Below you find the work function and density of states near the Fermi level for 10 films that contain tantalum. The numbers are calculated values. We used PBEsol in SIESTA. The crystal structures were relaxed beforehand with a different method, PBE.

| crystal | crystal structure | film | work function (eV) | DOS within 0.2 eV of the Fermi level (states/eV per atom) |
|---|---|---|---|---|
| TaW(100) | Cmmm | 4.9 Å | 3.1 | 1.332 |
| Hf2TaC3(001) | I4/mmm | 13.7 Å | 3.3 | 0.183 |
| TaNbC2(110) | P4/mmm | 9.0 Å | 3.5 | 0.418 |
| Ta2NbC3(001) | I4/mmm | 6.7 Å | 3.6 | 0.373 |
| HfTaNb2N4(11-20) | P3m1 | 7.5 Å | 3.6 | 0.614 |
| TaRuN(100) | P4/nmm | 6.0 Å | 3.9 | 0.773 |
| Ta2NbSi6(001) | C222 | 13.2 Å | 4.2 | 0.668 |
| Ta2Al3Ga3(100) | – | 8 Å, Ga at the surface | 4.3 | 0.570 |
| TaNi2(110) | I4/mmm | 11.2 Å | 4.4 | 0.579 |
| Ta3NbWC5(100) | – | 9 Å, W at the surface | 4.5 | 0.409 |

In this table, the density of states near the Fermi level and the work function show no clear relation.